### Crystals of space group P4/mmm that contain oxygen: shear modulus and elastic constant C33

UPET calculations with PET-OMat-S supplied the shear modulus and elastic constant C33 of the 8 crystals of space group P4/mmm that contain oxygen tabulated below.

<table>
<tr><th>crystal</th><th>shear modulus (GPa)</th><th>C33 (GPa)</th></tr>
<tr><td>TeSeO2</td><td>38.39</td><td>88.21</td></tr>
<tr><td>Ba2TaMnO6</td><td>81.96</td><td>137.45</td></tr>
<tr><td>Sr2MnCoO6</td><td>70.06</td><td>176.61</td></tr>
<tr><td>Sr2MnOsO6</td><td>56.04</td><td>245.83</td></tr>
<tr><td>Ba2TiMnO6</td><td>93.95</td><td>255.93</td></tr>
<tr><td>KGdCr2O6</td><td>61.16</td><td>305.13</td></tr>
<tr><td>OsTcO6</td><td>119.12</td><td>548.68</td></tr>
<tr><td>Re2MoO9</td><td>124.34</td><td>561.46</td></tr>
</table>

- Between TeSeO2, at 88.21 GPa, and Re2MoO9, at 561.46 GPa, lie all other elastic constants C33 of the table.
- A higher shear modulus goes, on the whole, with a higher elastic constant C33.
- Compared with Sr2MnOsO6, Ba2TaMnO6 has a higher shear modulus, 81.96 GPa against 56.04 GPa. Even so, its elastic constant C33 of 137.45 GPa is lower than that of Sr2MnOsO6, 245.83 GPa.
- The 4 crystals that contain manganese have a mean elastic constant C33 of 203.96 GPa. The others average 375.87 GPa.